**Survey of maximum zone-centre phonon frequency without LO shift and minimum optical phonon frequency across crystals of three elements**

Listed below are 13 crystals of three elements together with their maximum zone-centre phonon frequency without LO shift and minimum optical phonon frequency, each obtained from an r2SCAN calculation in VASP 6.6.1.

```
crystal                    max. phonon at Γ, no LO shift (cm⁻¹)  min. optical phonon at Γ (cm⁻¹)
Sn2PbTe3 (P-3m1)                                            131                            -33.5
SnPbSe2 (R-3m)                                              142                            -31.3
In7Au4Sb (P-43m)                                            146                             48.3
GdNiSb (half-Heusler)                                       164                            156.1
CaAuAs (P6_3/mmc)                                           221                             26.3
ZrTi3Ge2 (I4mm)                                             325                            115.5
Al3Bi2As (P3m1)                                             348                             34.8
Si2Ge3Sn (Imm2)                                             405                             73.4
AlCuCl4 (P-42c)                                             513                             33.7
ScInN2 (P3m1)                                               570                            125.9
Sc4GaN5 (I4/m)                                              585                             85.5
SnSiO3 (cubic perovskite)                                   591                           -118.2
HfGeO4 (P-42_1m)                                            836                             98.9
```

No clear relationship between the maximum zone-centre phonon frequency without LO shift and the minimum optical phonon frequency emerges from this table. A negative value in the table below should be read as an imaginary frequency, and it shows that the structure is not stable as it stands.